A table of change in volume per atom and distance to the site's neighbours for sulfur-doped crystals that contain selenium

We calculated the change in volume per atom and distance to the site's neighbours of 15 sulfur-doped crystals that contain selenium with Stillinger-Weber, using LAMMPS 22 Jul 2025. The table shows the results.

```
crystal       crystal structure                     defect  change in volume (%)  mean distance to neighbours (Å)
Zn4TeSe3                  P-43m  S-doped, cell of 32 atoms                 -2.37                             2.38
CdHg2Te2Se                 P3m1  S-doped, cell of 24 atoms                 -0.98                             2.60
Cd3TeSe2                   P2_1  S-doped, cell of 24 atoms                 -0.90                             2.58
ZnCd2Te2Se                 P3m1  S-doped, cell of 24 atoms                 -0.87                             2.59
Zn3Cd2Te2Se3                R3m  S-doped, cell of 30 atoms                 -0.81                             2.43
Hg3Te2Se                  I-4m2  S-doped, cell of 30 atoms                 -0.76                             2.58
ZnSe                   wurtzite  S-doped, cell of 36 atoms                 -0.73                             2.38
Hg4Te3Se                  P-43m  S-doped, cell of 32 atoms                 -0.73                             2.57
ZnCd3Se4                  P-43m  S-doped, cell of 32 atoms                 -0.71                             2.51
ZnCdSe2                    P3m1  S-doped, cell of 36 atoms                 -0.71                             2.45
ZnCd5Hg2Se8                  Cm  S-doped, cell of 32 atoms                 -0.67                             2.55
Zn3CdTeSe3                 Pmm2  S-doped, cell of 32 atoms                 -0.66                             2.47
Zn2Cd2Te3Se                 R3m  S-doped, cell of 32 atoms                 -0.62                             2.58
CdSe                   wurtzite  S-doped, cell of 36 atoms                 -0.59                             2.55
HgSe                zinc blende  S-doped, cell of 54 atoms                 -0.43                             2.56
```

For these crystals, knowing the distance to the site's neighbours says little about the change in volume per atom. S-doped HgSe has the largest change in volume per atom in the table, -0.43 %, and S-doped Zn4TeSe3 has the smallest, -2.37 %.